# Point defects in crystals that contain silicon: maximum atomic spin moment and maximum gap near the Fermi level

For 11 point defects in crystals that contain silicon, the maximum atomic spin moment and maximum gap near the Fermi level are given in the following table. The values were obtained from calculations with LDA in VASP. For the relaxation of the crystal structures, which was done before these calculations, PBEsol had been used.

```json
[
  {"crystal": "MgCdSiSnO6", "crystal structure": "R3", "defect": "Au-doped, cell of 40 atoms", "max. spin moment of an atom (μB)": 0.490, "max. gap near the Fermi level (eV)": 0.8},
  {"crystal": "ZnSiO3", "crystal structure": "C2/m", "defect": "O interstitial, cell of 31 atoms", "max. spin moment of an atom (μB)": 0.995, "max. gap near the Fermi level (eV)": 2.7},
  {"crystal": "ThHfSi2O8", "crystal structure": "I-4m2", "defect": "P-doped, cell of 36 atoms", "max. spin moment of an atom (μB)": 0.297, "max. gap near the Fermi level (eV)": 1.8},
  {"crystal": "SiGeO4", "crystal structure": "Cmmm", "defect": "6.25% N, +1% biaxial strain in the (001) plane", "max. spin moment of an atom (μB)": 0.531, "max. gap near the Fermi level (eV)": 2.0},
  {"crystal": "HfSi3O8", "crystal structure": "C2/m", "defect": "6.25% N", "max. spin moment of an atom (μB)": 0.552, "max. gap near the Fermi level (eV)": 2.4},
  {"crystal": "SiO2", "crystal structure": "Fddd", "defect": "B-doped, cell of 36 atoms", "max. spin moment of an atom (μB)": 0.204, "max. gap near the Fermi level (eV)": 5.3},
  {"crystal": "Zn2SiO4", "crystal structure": "I-42d", "defect": "Zn vacancy, cell of 27 atoms", "max. spin moment of an atom (μB)": 0.193, "max. gap near the Fermi level (eV)": 2.9},
  {"crystal": "MgSiN2", "crystal structure": "I-42d", "defect": "Mg vacancy, cell of 31 atoms", "max. spin moment of an atom (μB)": 0.300, "max. gap near the Fermi level (eV)": 2.6},
  {"crystal": "Ca3SiO5", "crystal structure": "R3m", "defect": "N-doped, cell of 27 atoms", "max. spin moment of an atom (μB)": 0.441, "max. gap near the Fermi level (eV)": 3.4},
  {"crystal": "HfSiO4", "crystal structure": "P-6m2", "defect": "P-doped, cell of 36 atoms", "max. spin moment of an atom (μB)": 0.330, "max. gap near the Fermi level (eV)": 2.5},
  {"crystal": "Si4SnC5", "crystal structure": "I-4", "defect": "Si vacancy, cell of 29 atoms", "max. spin moment of an atom (μB)": 0.263, "max. gap near the Fermi level (eV)": 0.8}
]
```

The maximum gap near the Fermi level does not follow the maximum atomic spin moment in any clear way for the crystals listed here.